The table below lists the calculated distance to the site's neighbours and change in volume per atom of 19 point defects in crystals that contain oxygen. All values were obtained with PET-OMat-S in UPET 0.3.1.

```
crystal,crystal structure,defect,mean distance to neighbours (Å),change in volume (%)
Li2WO4,spinel,"Ta-doped, cell of 28 atoms",1.88,0.379
Cu2O,Pn-3m,"Zn-doped, cell of 48 atoms",1.91,0.327
TiO2,I4_1/amd,"Ru-doped, cell of 30 atoms",1.98,0.606
Si3SnO8,P2/m,"Sb-doped, cell of 48 atoms",1.99,2.503
MgZn2O3,Cmc2_1,8.33% N,1.99,0.234
Ta2O5,Cmmm,25% W,2.01,0.582
HfTi3O8,C2/m,16.7% Ga,2.02,0.419
SiO2,P3_221,"Er-doped, cell of 27 atoms",2.10,7.622
TiCrO4,Cmmm,"In-doped, cell of 24 atoms",2.14,3.146
Si2N2O,Cmc2_1,12.5% Bi,2.19,5.805
ZnO,wurtzite,"F-doped, cell of 36 atoms",2.22,1.568
VO2,rutile,"12.5% Bi, +2.4% biaxial strain in the (001) plane",2.25,4.209
SnO2,rutile,12.5% Na,2.27,3.040
BaLa2PdO5,P4/mbm,"Cl-doped, cell of 36 atoms",2.27,3.095
MgZnO2,P3m1,25% La,2.34,8.443
BaSnO3,cubic perovskite,8.33% S,2.40,6.529
TiVO4,Cmmm,12.5% Cl,2.44,14.189
Na5In3O4,Pmm2,16.7% Pb,2.47,3.500
RbLaO2,R-3m,"S-doped, cell of 28 atoms",2.91,3.903
```

There is a general tendency for the distance to the site's neighbours to be larger in crystals whose change in volume per atom is larger. Not every pair follows the rule. For Er-doped SiO2 the change in volume per atom is 7.622 % and for SnO2 with 12.5% Na it is 3.040 %, yet the distance to the site's neighbours of Er-doped SiO2 (2.10 Å) is smaller than that of SnO2 with 12.5% Na (2.27 Å). A further exception appears for MgZnO2 with 25% La and S-doped RbLaO2. Here MgZnO2 with 25% La has a larger change in volume per atom, 8.443 % compared with 3.903 %, but a distance to the site's neighbours that is smaller, 2.34 Å compared with 2.91 Å. At the upper end of the change in volume per atom column stands TiVO4 with 12.5% Cl with 14.189 %. At the lower end stands MgZn2O3 with 8.33% N with 0.234 %.